## Change in volume per atom and distance to the site's neighbours for point defects in crystals that contain germanium

These are my PET-OMat-S results from UPET 0.3.1 for 8 point defects in crystals that contain germanium, listing the change in volume per atom and distance to the site's neighbours of each.

```
crystal	crystal structure	defect	change in volume (%)	mean distance to neighbours (Å)
Ge2N2O	Cmc2_1	25% H	2.315	1.7516
Ti4Si3Ge	Fmmm	8.33% As	1.394	2.8527
Si3GeSn2N8	Pm	Hf-doped, cell of 28 atoms	0.389	2.0071
SiGeO4	C222_1	Bi-doped, cell of 24 atoms	7.467	2.1353
CrCuGe2O6	R3	Co-doped, cell of 40 atoms	0.056	2.1370
Si2GeSn	R3m	Al-doped, cell of 28 atoms	0.651	2.5798
GeO2	Pbcn	In-doped, cell of 24 atoms	5.149	2.1228
ZnGeP2	I-42d	10% Au	0.510	2.4179
```

I get the largest change in volume per atom for Bi-doped SiGeO4, 7.467 %, and the smallest change in volume per atom for Co-doped CrCuGe2O6, 0.056 %. I can't see any clear relation between the change in volume per atom and the distance to the site's neighbours in this table. I get a mean change in volume per atom of 3.747 % for the 4 crystals that contain oxygen and 0.736 % for all others.